### Worked example: band gaps of crystals of space group Fmm2

The band gaps of 7 crystals of space group Fmm2 were calculated with SCAN. The program was GPAW 26.7.0. The results are in the table. All structures were first relaxed. This was done with r2SCAN. The mean atomic mass needs no calculation of the crystal. The formula is enough.

| crystal | mean atomic mass (u) | band gap (eV) |
|---|---|---|
| Si3CO8 | 18.7 | 5.982 |
| HfSi3O8 | 32.6 | 5.389 |
| ZrSi3O8 | 25.3 | 5.365 |
| TiSi3O8 | 21.7 | 4.779 |
| Si3SnO8 | 27.6 | 4.197 |
| Au2HgSnTe2S2 | 129.1 | 0.000 |
| Ag2HgSnTe2S2 | 106.8 | 0.000 |

As a rule, the band gap is smaller in the crystals whose mean atomic mass is higher. The rule is not strict. The trend has exceptions. One is HfSi3O8. Its mean atomic mass is 32.6 u, above the 21.7 u of TiSi3O8. But its band gap, 5.389 eV, is larger than the 4.779 eV of TiSi3O8.